## Results for point defects in crystals that contain cobalt: substitution energy, distance to the site's neighbours and maximum atomic spin moment

This page collects calculated substitution energy, distance to the site's neighbours and maximum atomic spin moment for 12 point defects in crystals that contain cobalt. The calculations used PBEsol as implemented in the unnamed plane-wave code.

| crystal | crystal structure | defect | substitution energy (eV) | mean distance to neighbours (Å) | max. spin moment of an atom (μB) |
|---|---|---|---|---|---|
| GdCo5 | P6/mmm | Lu-doped, cell of 36 atoms | -0.305 | 2.9713 | 6.771 |
| Fe2CoPd | P4/mmm | Ga-doped, cell of 32 atoms | -1.060 | 2.6446 | 2.804 |
| VCo2Sn | Heusler | Bi-doped, cell of 32 atoms | 1.782 | 2.6167 | 1.048 |
| Al3Co | P4/mmm | Mn-doped, cell of 32 atoms | 0.898 | 2.5705 | 1.828 |
| Co | fcc | Sc-doped, cell of 27 atoms | 0.001 | 2.5480 | 1.659 |
| MnCo2Si | Heusler | In-doped, cell of 32 atoms | 2.244 | 2.5322 | 2.879 |
| Co3W | P6_3/mmc | Ti-doped, cell of 24 atoms | -0.871 | 2.5266 | 0.138 |
| FeCo2Si | Heusler | Sn-doped, cell of 32 atoms | 1.874 | 2.5262 | 2.754 |
| AlFeCo2 | Heusler | Sn-doped, cell of 32 atoms | 1.391 | 2.5131 | 2.781 |
| Fe8Co3Ni | Pm-3m | In-doped, cell of 24 atoms | -0.408 | 2.4760 | 2.677 |
| Co3NiB2 | Cmmm | Ga-doped, cell of 36 atoms | 0.132 | 2.4723 | 0.961 |
| CoCu2SnS4 | I-42m | Fe-doped, cell of 32 atoms | -0.121 | 2.2335 | 2.815 |

The maximum atomic spin moment is largest for Lu-doped GdCo5 and smallest for Ti-doped Co3W, with values of 6.771 μB and 0.138 μB. No clear trend connects the distance to the site's neighbours with the maximum atomic spin moment here. In-doped MnCo2Si and Ti-doped Co3W have nearly the same distance to the site's neighbours (2.5322 Å and 2.5266 Å) but clearly different maximum atomic spin moments (2.879 μB and 0.138 μB). Defect energies are given for neutral defects, with atoms exchanged with the pure elements.